# Band gaps of crystals that contain zirconium

The band gaps listed here for 9 crystals that contain zirconium are calculated values (r2SCAN, Quantum ESPRESSO 7.5). The calculations use structures relaxed previously with PBE+D3(BJ). The mean atomic mass is not a calculated result but follows from the formula.

| crystal | band gap (eV) | mean atomic mass (u) |
|---|---|---|
| ZrTiI8 (C2) | 1.3 | 115.4 |
| ZrWS4 (P-6m2) | 0.0 | 67.2 |
| ZrMoS4 (P-6m2) | 0.0 | 52.6 |
| ZrS2 (P4_2/nmc) | 1.2 | 51.8 |
| ZrHf2TiCl16 (P1) | 2.9 | 53.2 |
| ZrNCl (Pmmn) | 2.3 | 46.9 |
| ZrS2 (CdI2 type) | 1.0 | 51.8 |
| ZrBr4 (P2/c) | 3.1 | 82.2 |
| ZrS2 (I4_1/amd) | 0.5 | 51.8 |

No consistent trend links band gap and mean atomic mass in these data. The 5 crystals that contain sulfur have a mean band gap of 0.5 eV, the others one of 2.4 eV.